**Computed maximum shift of a host atom, outward shift of the neighbours and defect formation energy of point defects in crystals that contain tin**

For 13 point defects in crystals that contain tin, we calculated the maximum shift of a host atom, outward shift of the neighbours and defect formation energy with PBEsol in VASP, and the results are collected below.

```
crystal     crystal structure                                             defect  max. shift of a host atom (Å)  mean outward shift of neighbours (Å)  defect formation energy (eV)
MgRuSn4                I4/mcm                       Ru vacancy, cell of 23 atoms                            0.0                                 −0.02                           2.2
SnPb3Se4                Pm-3m                       Pb vacancy, cell of 31 atoms                            0.1                                  0.00                           2.0
In3Au2Sn                  R3m  Au-on-In antisite (site 1 of 3), cell of 24 atoms                            0.1                                  0.04                           0.3
Ag12Sn3Sb                Pmm2  Sn-on-Ag antisite (site 5 of 8), cell of 32 atoms                            0.1                                  0.06                           0.6
Ti3Sn                P6_3/mmc                Sn-on-Ti antisite, cell of 24 atoms                            0.1                                  0.02                           0.0
Pt2SnSe3S3                  –   S vacancy (site 3 of 3), sheet, cell of 26 atoms                            0.2                                  0.00                           2.2
PbSnS2                   Amm2   Pb-on-S antisite (5-fold site), cell of 24 atoms                            0.2                                  0.10                           2.6
SnC                  wurtzite                       Sn vacancy, cell of 35 atoms                            0.2                                  0.20                           6.5
SnSiO4                P-42_1m                Sn-on-Si antisite, cell of 24 atoms                            0.2                                  0.17                           3.6
Si2GeSnO8                  Pm         Si vacancy (site 2 of 2), cell of 47 atoms                            0.3                                  0.19                          13.9
Ta3SnS6              P6_3/mcm                 Sn-on-S antisite, cell of 40 atoms                            0.3                                  0.07                           3.3
Si3Sn2                    R3m         Si vacancy (site 2 of 6), cell of 29 atoms                            0.5                                 −0.39                           1.7
Si5Sn3                   P3m1        Sn vacancy (next to 4 Sn), cell of 31 atoms                            0.6                                 −0.56                          −0.4
```

The defect formation energy ranges from −0.4 eV for the Sn vacancy in Si5Sn3 up to 13.9 eV for the Si vacancy in Si2GeSnO8. Crystals with a larger outward shift of the neighbours mostly show a higher defect formation energy as well, with some exceptions. This does not hold for the Au-on-In antisite in In3Au2Sn and the Ru vacancy in MgRuSn4. The outward shift of the neighbours of the Au-on-In antisite in In3Au2Sn is larger (0.04 Å against −0.02 Å), but its defect formation energy of 0.3 eV is lower than the 2.2 eV of the Ru vacancy in MgRuSn4. The Sn-on-Ag antisite in Ag12Sn3Sb and the S vacancy in Pt2SnSe3S3 go against the tendency as well. With 0.06 Å, the Sn-on-Ag antisite in Ag12Sn3Sb has the larger outward shift of the neighbours (the figure for the S vacancy in Pt2SnSe3S3 is 0.00 Å), but at 0.6 eV its defect formation energy is lower than that of the S vacancy in Pt2SnSe3S3, 2.2 eV.

For the defect energies, the defects are neutral and the pure elements serve as the source and sink of atoms.